## Crystals with the hcp structure: lattice parameter c, c-axis Drude plasma energy and c-axis product of resistivity and mean free path

Calculations with r2SCAN in the unnamed code give the lattice parameter c, c-axis Drude plasma energy and c-axis product of resistivity and mean free path of the 8 crystals with the hcp structure shown in the table.

\begin{tabular}{lrrr}
\hline
crystal & c (Å) & c-axis Drude plasma energy (eV) & c-axis product of resistivity and mean free path (×10⁻¹⁶ Ω m²) \\
\hline
Rh & 4.35 & 9.41 & 2.699 \\
Ir & 4.42 & 10.77 & 2.711 \\
Re & 4.47 & 8.84 & 4.580 \\
Al & 4.69 & 13.29 & 4.556 \\
Au & 4.81 & 8.99 & 8.944 \\
Hf & 5.04 & 4.42 & 12.242 \\
Sc & 5.19 & 4.91 & 5.072 \\
Sn & 5.40 & 10.48 & 6.803 \\
\hline
\end{tabular}

The lattice parameter c ranges from 4.35 Å for Rh to 5.40 Å for Sn. A larger c-axis product of resistivity and mean free path tends to go with a larger lattice parameter c.

Although the c-axis product of resistivity and mean free path of Au is larger than that of Sc (8.944 ×10⁻¹⁶ Ω m² against 5.072 ×10⁻¹⁶ Ω m²), its lattice parameter c is smaller (4.81 Å against 5.19 Å). Hf and Sn also depart from the tendency: Hf has the larger c-axis product of resistivity and mean free path (12.242 ×10⁻¹⁶ Ω m² against 6.803 ×10⁻¹⁶ Ω m²), yet its lattice parameter c is smaller (5.04 Å against 5.40 Å).